### Distance to the site's neighbours and maximum gap near the Fermi level across chlorine-doped crystals

The table lists the distance to the site's neighbours and maximum gap near the Fermi level of 10 chlorine-doped crystals, all calculated with PBEsol in VASP.

| crystal | crystal structure | defect | mean distance to neighbours (Å) | max. gap near the Fermi level (eV) |
|---|---|---|---|---|
| CdS | zinc blende | Cl-doped, cell of 32 atoms | 2.758 | 0.960 |
| MgZn2Cd3Te6 | P3m1 | Cl-doped, cell of 36 atoms | 2.914 | 0.707 |
| MgSc2Se4 | I4_1/amd | Cl-doped, cell of 28 atoms | 2.733 | 1.064 |
| LaTa3O9 | C2/m | Cl-doped, cell of 26 atoms | 2.428 | 2.497 |
| TiSn3Se2S6 | Cm | Cl-doped, cell of 24 atoms | 2.709 | 0.360 |
| MgZnO2 | P3m1 | Cl-doped, cell of 36 atoms | 2.459 | 1.075 |
| Li3NbS4 | P-43m | Cl-doped, cell of 32 atoms | 2.626 | 2.642 |
| Mg2MnSe3 | Immm | Cl-doped, cell of 36 atoms | 2.810 | 0.884 |
| Zn6SeS5 | P3m1 | Cl-doped, cell of 48 atoms | 2.512 | 1.469 |
| NbNO | P2_1/c | Cl-doped, cell of 24 atoms | 2.380 | 1.510 |

The distance to the site's neighbours ranges from 2.380 Å for Cl-doped NbNO to 2.914 Å for Cl-doped MgZn2Cd3Te6. A larger maximum gap near the Fermi level usually goes with a smaller distance to the site's neighbours, although the trend is not strict. Cl-doped CdS and Cl-doped TiSn3Se2S6 run against this trend: Cl-doped CdS has the larger maximum gap near the Fermi level (0.960 eV against 0.360 eV), yet its distance to the site's neighbours is larger, 2.758 Å against 2.709 Å.